For 10 point defects in crystals that contain aluminium I calculated the outward shift of the neighbours and defect formation energy with SevenNet-0+D3(BJ), using SevenNet, and the following table sets out the results.

\begin{tabular}{lrrrr}
\hline
crystal & crystal structure & defect & mean outward shift of neighbours (Å) & defect formation energy (eV) \\
\hline
AlIn3N4 & P-43m & Al-on-In antisite, cell of 32 atoms & -0.21 & -2.559 \\
Al5As3P2 & R3m & As-on-P antisite (site 1 of 2), cell of 40 atoms & 0.07 & 0.303 \\
Al3Ga2As5 & R3m & As-on-Ga antisite (site 2 of 2), cell of 30 atoms & 0.05 & 1.410 \\
Al4C3 & R-3m & C vacancy (6-fold site), cell of 48 atoms & 0.06 & 2.168 \\
ZnAl2S4 & spinel & Zn vacancy, cell of 27 atoms & -0.05 & 2.756 \\
Al2GaIn2P5 & Pm & In vacancy (site 4 of 4), cell of 39 atoms & -0.39 & 2.777 \\
AlAs & zinc blende & Al-on-As antisite, cell of 32 atoms & 0.09 & 3.328 \\
AlGa2N3 & Imm2 & Ga vacancy, cell of 29 atoms & 0.09 & 8.038 \\
YSc3AlN5 & R3m & Sc vacancy (site 2 of 3), cell of 29 atoms & 0.18 & 8.334 \\
YAlO3 & Imma & Y vacancy, cell of 39 atoms & 0.21 & 12.198 \\
\hline
\end{tabular}

I find the highest defect formation energy for the Y vacancy in YAlO3, at 12.198 eV, and the lowest for the Al-on-In antisite in AlIn3N4, at -2.559 eV. On the whole, crystals with a larger outward shift of the neighbours also have a higher defect formation energy, though the rule is not strict. Compare the As-on-P antisite in Al5As3P2 and the In vacancy in Al2GaIn2P5. The outward shift of the neighbours is 0.07 Å for the As-on-P antisite in Al5As3P2 and -0.39 Å for the In vacancy in Al2GaIn2P5, the defect formation energy 0.303 eV and 2.777 eV. Here the crystal with the larger outward shift of the neighbours has the lower defect formation energy, contrary to the trend. I treat all defects as neutral, with energies referred to atoms exchanged with the pure elements.